# Mean nearest-neighbour distances of crystals of space group Imm2

This table holds calculated mean nearest-neighbour distances for 20 crystals of space group Imm2. The method is MACE-MPA-0, and the program is MACE 0.3.16. The mean atomic mass is not a calculated result. It follows from the formula.

```
crystal       mean atomic mass (u)  mean nearest-neighbour distance (Å)
Pt7Si4                      134.35                                 2.46
GaIn2Sb3                    110.77                                 2.75
Rb2La2Sb2O                  101.18                                 2.83
Zn3Te2Se                     88.39                                 2.56
TiNbMo2                      83.17                                 2.72
Al7CoW4                      81.93                                 2.61
TaNbC2                       74.47                                 2.28
Cd2MoC2                      68.96                                 2.18
Mg2Zn2CdSe5                  68.66                                 2.56
Si4Ge5Sn                     59.42                                 2.43
CoNiPtSi6                    53.47                                 2.35
Al5SbAs3P                    51.24                                 2.47
Zn4SnO5                      46.02                                 2.04
Al3Ga2AsP4                   41.92                                 2.39
Al2GaP3                      36.10                                 2.38
Cd2SiH2O5                    33.49                                 1.52
Na3LiCu4O4                   32.84                                 1.99
Mg2Zn2SiGeO8                 29.15                                 1.84
AlB2N3                       15.10                                 1.61
LiNO2                        13.24                                 1.51
```

The mean nearest-neighbour distance ranges from 1.51 Å for LiNO2 up to 2.83 Å for Rb2La2Sb2O. Crystals with a larger mean nearest-neighbour distance mostly have a higher mean atomic mass too. Al5SbAs3P and TaNbC2 go against this. Al5SbAs3P has the larger mean nearest-neighbour distance, 2.47 Å to 2.28 Å, while its mean atomic mass of 51.24 u is lower than the 74.47 u of TaNbC2. TiNbMo2 and Pt7Si4 also break the tendency. TiNbMo2 has the larger mean nearest-neighbour distance of the two, 2.72 Å against 2.46 Å, while its mean atomic mass of 83.17 u is lower than the 134.35 u of Pt7Si4. Pt7Si4 (mean nearest-neighbour distance 2.46 Å) and Si4Ge5Sn (mean nearest-neighbour distance 2.43 Å) are nearly level in mean nearest-neighbour distance. In mean atomic mass they differ clearly, 134.35 u against 59.42 u. These results say nothing about whether every crystal here can actually be made. Some exist only on paper.